## Crystals that contain strontium and their volume per atom and density of states near the Fermi level

For 11 crystals that contain strontium we ran PBE calculations in VASP. The table shows the resulting volume per atom and density of states near the Fermi level.

```
crystal,structure,volume per atom (Å³),DOS within 0.2 eV of the Fermi level (states/eV per atom)
SrHfZn2,P4/mmm,22.5,0.6
SrTiSnPbSe6,F-43m,27.8,0.5
SrMg3,P6_3/mmc,30.1,0.7
Sr2TiIrS6,I4/m,20.9,0.4
SrCaCu2Se4,P4/mmm,24.4,0.3
Sr2ZrP4C,C2/m,22.2,0.3
Sr2MnReSb4,I-4m2,26.9,0.5
SrZrAl4Pd4,P4mm,18.8,0.6
SrZnPdGe2,I-4m2,20.4,0.3
SrPt2,cubic Laves,20.4,0.7
Sr2AgCBr,P4/mmm,25.8,0.3
```

Sorting by volume per atom does not bring any clear order into density of states near the Fermi level for this set. The volume per atom ranges from 18.8 Å³ for SrZrAl4Pd4 up to 30.1 Å³ for SrMg3.